**Calculated maximum atomic spin moment and effective electron mass across crystals that contain manganese**

The table lists the maximum atomic spin moment and effective electron mass of 6 crystals that contain manganese, which we calculate with LDA+U in SIESTA 5.4.2. Before these calculations, we relax the crystal structures with PBEsol.

```
crystal                    max. spin moment of an atom (μB)  electron mass (mₑ)
MnNi3F8 (P2/m)                                          4.6                2.21
MnCO3 (R-3c)                                            4.6                1.38
NaMnF3 (cubic perovskite)                               4.6                0.54
VMnCuO4 (Cmcm)                                          4.5                3.20
MnCuO2 (P-1)                                            3.7                1.02
Ba3VMnO8 (R3m)                                          1.8                1.84
```

The effective electron mass does not follow the maximum atomic spin moment in any clear way here. The effective electron mass ranges from 0.54 mₑ for NaMnF3 to 3.20 mₑ for VMnCuO4.